What follows is a table of 16 crystals that contain indium. The longitudinal speed of sound, minimum optical phonon frequency, mean nearest-neighbour distance and Debye temperature given for each were calculated in UPET 0.3.1 with PET-MAD-S 1.6.

```
crystal      structure  longitudinal speed of sound (km/s)  min. optical phonon at Γ (cm⁻¹)  mean nearest-neighbour distance (Å)  elastic Debye temperature (K)
YAl2InN4          P2/m                               7.931                           128.88                               2.1423                            690
ScGaIn4N6           Cm                               5.964                            99.40                               2.0577                            419
In2CN           P4/mmm                               5.762                           123.30                               2.3501                            449
Al2InAsP2           Cm                               5.714                            81.85                               2.4102                            376
Nb6AlIn           Pm-3                               4.930                            85.66                               2.6587                            303
In2AsP             R3m                               4.303                            47.83                               2.5781                            251
Ga2InSb2As          Cm                               3.983                            52.15                               2.5680                            246
GaInSe3       P6_3/mmc                               3.924                          -132.23                               2.6030                            205
Ga2In2Sb3As         Pm                               3.825                            37.67                               2.6059                            226
Ga3In2Sb5          R3m                               3.755                            28.48                               2.6998                            223
LuIn2Si         P4/mmm                               3.586                           -76.98                               2.9982                            229
GaInBiAs           R3m                               3.558                            41.76                               2.5766                            213
In3B5As8            Pm                               3.474                            46.32                               2.1260                            267
Ga2In2SeS3          Pm                               3.442                            52.86                               2.4473                            241
LaIn2Sn         P4/mmm                               3.171                            42.64                               3.3227                            203
GaIn3Te4          Cmmm                               3.067                            34.12                               3.0672                            178
```

The highest minimum optical phonon frequency in the table belongs to YAl2InN4 (128.88 cm⁻¹), the lowest to GaInSe3 (-132.23 cm⁻¹). As a broad tendency, the crystals with the higher Debye temperature are also those with the higher minimum optical phonon frequency, but the tendency admits exceptions.

LuIn2Si is an exception: its Debye temperature is higher than that of LaIn2Sn (229 K against 203 K), yet its minimum optical phonon frequency is lower, -76.98 cm⁻¹ against 42.64 cm⁻¹. In Debye temperature, GaInSe3 and LaIn2Sn are almost alike, at 205 K and 203 K. In minimum optical phonon frequency they are not: GaInSe3 has -132.23 cm⁻¹, LaIn2Sn has 42.64 cm⁻¹. The reader should read any negative entry in the table as an imaginary frequency, and an imaginary frequency means that the structure, as given, is not stable.